The table lists distance to the site's neighbours and maximum atomic spin moment for 8 molybdenum-doped crystals, calculated with r2SCAN+rVV10 in the unnamed code.

| crystal | crystal structure | defect | mean distance to neighbours (Å) | max. spin moment of an atom (μB) |
|---|---|---|---|---|
| Sn | diamond | Mo-doped, cell of 32 atoms | 2.71 | 1.9 |
| ZnSnP2 | I-42d | Mo-doped, cell of 40 atoms | 2.37 | 1.2 |
| VO2 | P4_2/mnm | Mo-doped, cell of 24 atoms | 1.93 | 1.2 |
| GeBi2Te4 | R-3m | Mo-doped, cell of 28 atoms | 2.87 | 2.4 |
| TiSe2 | CdI2 type | Mo-doped, cell of 27 atoms | 2.58 | 1.6 |
| Cu2ZnSnS4 | I-4 | Mo-doped, cell of 40 atoms | 2.32 | 1.3 |
| Si | Cmcm | Mo-doped, cell of 36 atoms | 2.44 | 1.4 |
| MgTe | wurtzite | Mo-doped, cell of 48 atoms | 2.80 | 3.0 |

Mo-doped GeBi2Te4 has the largest distance to the site's neighbours (2.87 Å), Mo-doped VO2 the smallest (1.93 Å). In most cases a larger maximum atomic spin moment comes with a larger distance to the site's neighbours. Not every pair follows this. For Mo-doped Cu2ZnSnS4 the maximum atomic spin moment is 1.3 μB, for Mo-doped ZnSnP2 it is 1.2 μB, yet the distance to the site's neighbours of Mo-doped Cu2ZnSnS4, at 2.32 Å, is smaller than the 2.37 Å of Mo-doped ZnSnP2.